We calculated the defect formation energy and maximum shift of a host atom of 9 oxygen vacancies with PET-OMat-S in UPET. The results are collected in the table below.

| crystal | crystal structure | defect | defect formation energy (eV) | max. shift of a host atom (Å) |
|---|---|---|---|---|
| Ta2O5 | Cmmm | O vacancy (site 2 of 3), cell of 27 atoms | 1.904 | 0.14 |
| BeO | P4_2/mnm | O vacancy, cell of 31 atoms | 1.821 | 0.06 |
| HfO2 | P4_2/nmc | O vacancy, cell of 23 atoms | 0.937 | 0.08 |
| Al2O3 | R3m | O vacancy (site 1 of 3), cell of 34 atoms | 0.788 | 0.12 |
| CdO | wurtzite | O vacancy, cell of 35 atoms | 0.497 | 0.28 |
| La2O3 | Ia-3 | O vacancy, cell of 39 atoms | 0.190 | 0.10 |
| Ag2O3 | Fdd2 | O vacancy (2-fold site), cell of 29 atoms | 0.182 | 0.15 |
| TiO2 | Pnnm | O vacancy, +1.5% biaxial strain in the (100) plane, cell of 47 atoms | -0.696 | 0.34 |
| NaO | P-62m | O vacancy (site 1 of 2), cell of 35 atoms | -1.001 | 0.21 |

As a rule of thumb for this table, the higher the defect formation energy, the smaller the maximum shift of a host atom. Not every pair of crystals follows it. The tendency does not hold for the O vacancy in Ta2O5 and the O vacancy in HfO2. For the O vacancy in Ta2O5, the defect formation energy is 1.904 eV and the maximum shift of a host atom is 0.14 Å. For the O vacancy in HfO2, they are 0.937 eV and 0.08 Å. So the O vacancy in Ta2O5 has the higher defect formation energy but the larger maximum shift of a host atom. The defect formation energy is highest for the O vacancy in Ta2O5, at 1.904 eV, and lowest for the O vacancy in NaO, at -1.001 eV.

Each defect is neutral, and its energy is counted relative to the pure elements, which supply or take up the exchanged atoms.